The lattice parameter c and formation energy of crystals of space group Cmcm

For this report I calculated the lattice parameter c and formation energy of 8 crystals of space group Cmcm with SOGGA, using VASP 6.6.1, and the results are collected in the table.

```
crystal,c (Å),formation energy (eV/atom)
ZrPb2,4.364,-0.147
ZrGa2,3.766,-0.526
ZrSn2,4.187,-0.574
NbSi,3.702,-0.725
ZrGe2,3.763,-0.757
TiSi,3.579,-0.912
HfSi,3.711,-0.971
ZrSi,3.736,-1.095
```

Crystals with a larger lattice parameter c mostly have a higher formation energy as well, though this is a tendency and not a strict rule. I noticed at least one case that does not fit. With 3.736 Å, the lattice parameter c of ZrSi is larger than the 3.702 Å of NbSi, but the formation energy of ZrSi is lower, at -1.095 eV/atom against -0.725 eV/atom. Averaged over the 4 crystals that contain silicon, the lattice parameter c is 3.682 Å. For the remaining crystals the average is 4.020 Å. The crystals TiSi 3.579 Å, ZrSi 3.736 Å, HfSi 3.711 Å differ only in one element, which moves down a group. Along this series the lattice parameter c does not change in one direction only.